Computed density and density of states near the Fermi level for crystals of space group Pm

We calculated the density and density of states near the Fermi level of 15 crystals of space group Pm with PBE in VASP 6.6.1. The results are collected in the table. The mean atomic mass is derived from the composition and does not depend on the calculations.

| crystal | density (g/cm³) | mean atomic mass (u) | DOS within 0.2 eV of the Fermi level (states/eV per atom) |
|---|---|---|---|
| Ag3Au2PdSn2 | 11.688 | 132.7 | 0.300 |
| Cu3Au2PdSn2 | 11.531 | 116.1 | 0.289 |
| MnFe4Co3Pt2 | 11.081 | 84.5 | 0.601 |
| Co2CuRu3 | 10.617 | 80.8 | 1.302 |
| IrRu3Si4 | 9.182 | 76.0 | 0.505 |
| Ni3IrSi2Ge2 | 8.679 | 71.2 | 0.288 |
| Co2PdPtSi4 | 8.181 | 66.5 | 0.293 |
| HfTi2WSi4 | 7.761 | 71.3 | 0.544 |
| HfCo2PdSi4 | 7.687 | 64.4 | 0.448 |
| CoNiSiGe | 7.124 | 54.6 | 0.364 |
| Zr3HfSi4 | 6.657 | 70.6 | 0.263 |
| In3BSb4 | 5.600 | 105.3 | 0.108 |
| MgCdCu2O4 | 5.253 | 41.0 | 0.520 |
| Ti3MoSi4 | 4.976 | 44.0 | 0.607 |
| Al5Cu3 | 4.684 | 40.7 | 0.301 |

Crystals with a higher mean atomic mass mostly have a higher density as well. In3BSb4 does not follow this tendency: its mean atomic mass is higher than that of Ni3IrSi2Ge2 (105.3 u compared with 71.2 u), yet its density is lower (5.600 g/cm³ compared with 8.679 g/cm³). Despite heavier atoms, In3BSb4 is less dense than Ni3IrSi2Ge2. The reason is the larger volume per atom in In3BSb4: 31.2 Å³, against 13.6 Å³. The mean density is 9.772 g/cm³ for the 4 crystals that contain palladium and 7.419 g/cm³ for all others. The density ranges from 4.684 g/cm³ for Al5Cu3 to 11.688 g/cm³ for Ag3Au2PdSn2.